Table of crystals of space group F-43m that contain tungsten with their lattice parameter a and longitudinal speed of sound

The table lists the lattice parameter a and longitudinal speed of sound of 8 crystals of space group F-43m that contain tungsten, calculated with SevenNet-0 in SevenNet 0.13.0.

| crystal | a (Å) | longitudinal speed of sound (km/s) |
|---|---|---|
| TiNiWMo | 6.16 | 5.079 |
| TaCoW2 | 6.26 | 4.532 |
| TaW2Mo | 6.42 | 4.518 |
| TiTaW2 | 6.43 | 4.295 |
| TaNbW2 | 6.49 | 4.593 |
| NbCo4W | 6.69 | 5.275 |
| TaNbW4 | 7.49 | 4.481 |
| BeWO4 | 7.92 | 5.674 |

The smallest lattice parameter a belongs to TiNiWMo (6.16 Å), the largest lattice parameter a to BeWO4 (7.92 Å). In this table, the lattice parameter a and the longitudinal speed of sound show no clear relation.